Below are 8 crystals of space group R-3m with their degree of spin polarisation near the Fermi level and net spin moment per atom. All values were calculated in VASP 6.6.1 at the rSCAN level. All crystal structures had first been relaxed with PBEsol.

```
crystal,degree of spin polarisation (%),net moment per atom (μB)
GdGa,17.04,3.642
Co3Ru,30.57,1.544
CoRh,61.96,1.368
Co3Ge2Te2,41.41,0.603
TaCrC2,29.84,0.549
CoCu2Ag,47.47,0.456
CoCu5,16.23,0.344
NiCu2Ag,26.45,0.073
```

Sorting by net spin moment per atom does not put the degree of spin polarisation near the Fermi level in any recognisable order.